### Outward shift of the neighbours, maximum shift of a host atom and maximum atomic spin moment of point defects in crystals that contain manganese

We ran PBEsol calculations in VASP for 19 point defects in crystals that contain manganese. The table shows the resulting outward shift of the neighbours, maximum shift of a host atom and maximum atomic spin moment.

```
crystal   crystal structure                                                defect  mean outward shift of neighbours (Å)  max. shift of a host atom (Å)  max. spin moment of an atom (μB)
Na4MnSN2             P4/mmm           Na vacancy (10-fold site), cell of 31 atoms                                −1.209                           1.21                               0.1
MnRh2O4              spinel                           O vacancy, cell of 27 atoms                                −0.140                           0.25                               4.3
MnAu              CsCl type                          Mn vacancy, cell of 31 atoms                                −0.109                           0.11                               3.9
MnNi2Si             Heusler                          Ni vacancy, cell of 31 atoms                                −0.108                           0.22                               3.3
MgMn3Te4              P-4m2            Mn vacancy (site 1 of 2), cell of 31 atoms                                −0.108                           0.16                               4.1
MnAlCu2             Heusler                          Cu vacancy, cell of 31 atoms                                −0.090                           0.10                               3.3
MnFe3                P4/mmm                          Mn vacancy, cell of 31 atoms                                −0.055                           0.06                               2.0
TaNbMn4               F-43m                   Mn-on-Nb antisite, cell of 24 atoms                                −0.042                           0.06                               2.7
MnCr2O4              I4_1md                   Cr-on-Mn antisite, cell of 28 atoms                                −0.031                           0.08                               4.2
MnCoNi6              P4/mmm  Ni vacancy (next to 4 Mn and 8 Ni), cell of 31 atoms                                −0.025                           0.10                               3.4
TaMnAl10               P312            Al vacancy (site 2 of 5), cell of 35 atoms                                −0.023                           0.18                               0.0
MnNi3F8                P2/m             F vacancy (site 4 of 4), cell of 23 atoms                                −0.022                           0.12                               4.4
MnFeNi6               Fm-3m                   Fe-on-Mn antisite, cell of 32 atoms                                −0.015                           0.02                               3.2
NaMnSb               P4/nmm                   Sb-on-Na antisite, cell of 24 atoms                                −0.014                           0.15                               3.5
MgMnO2               P2_1/m     Mn-on-Mg antisite (site 2 of 2), cell of 32 atoms                                 0.053                           0.08                               4.3
MnB2                 P6/mmm                    Mn-on-B antisite, cell of 24 atoms                                 0.090                           0.28                               1.9
Ba3Mn2O8               R-3m            Ba vacancy (6-fold site), cell of 25 atoms                                 0.112                           0.16                               1.5
MnO               rock salt                          Mn vacancy, cell of 31 atoms                                 0.172                           0.17                               4.2
LiMnRhO4               Imma                          Mn vacancy, cell of 27 atoms                                 0.243                           0.35                               2.8
```

In these crystals, maximum atomic spin moment and maximum shift of a host atom do not appear to be related in any clear way. The maximum shift of a host atom ranges from 0.02 Å for the Fe-on-Mn antisite in MnFeNi6 to 1.21 Å for the Na vacancy in Na4MnSN2.